Calculations with PBE in GPAW 26.7.0 gave the mean nearest-neighbour distance, longitudinal speed of sound and shear modulus of 11 crystals that contain bismuth, which are listed in the table. The mean atomic mass column followed directly from each formula and was not calculated.

\begin{tabular}{lrrrr}
\hline
crystal & mean atomic mass (u) & mean nearest-neighbour distance (Å) & longitudinal speed of sound (km/s) & shear modulus (GPa) \\
\hline
K2Ca2BiAs (P4mm) & 73.7 & 3.202 & 3.14 & 10 \\
Mg3Bi2 (P-3m1) & 98.2 & 2.989 & 3.11 & 14 \\
Ba2AgAuBi2 (P-3m1) & 166.2 & 3.160 & 2.81 & 21 \\
BaAuBi (P6\_3/mmc) & 181.1 & 3.156 & 2.75 & 21 \\
BaAgBi (P6\_3/mmc) & 151.4 & 3.176 & 2.92 & 21 \\
Li2ScBiS4 (C2/m) & 49.5 & 2.635 & 4.33 & 25 \\
LaBi (rock salt) & 173.9 & 3.330 & 3.26 & 26 \\
Li3LaBiP (P3m1) & 66.6 & 2.738 & 4.01 & 29 \\
ScBi (rock salt) & 127.0 & 3.013 & 3.61 & 31 \\
KHf2BiO6 (P4/mmm) & 70.1 & 2.229 & 5.77 & 84 \\
K2NbBiO6 (Fm-3m) & 47.6 & 2.188 & 6.74 & 93 \\
\hline
\end{tabular}

K2NbBiO6 had the highest shear modulus, at 93 GPa, and K2Ca2BiAs the lowest, at 10 GPa. A higher longitudinal speed of sound tended to go with a higher shear modulus. K2Ca2BiAs (longitudinal speed of sound 3.14 km/s, shear modulus 10 GPa) and Ba2AgAuBi2 (longitudinal speed of sound 2.81 km/s, shear modulus 21 GPa) did not fit: the crystal with the higher longitudinal speed of sound had the lower shear modulus. Likewise, Mg3Bi2 showed the higher longitudinal speed of sound (3.11 km/s, compared with 2.75 km/s for BaAuBi), while its shear modulus was lower (14 GPa, compared with 21 GPa). Averaged over the 3 crystals that contain potassium, the shear modulus was 62 GPa, against 24 GPa for the rest.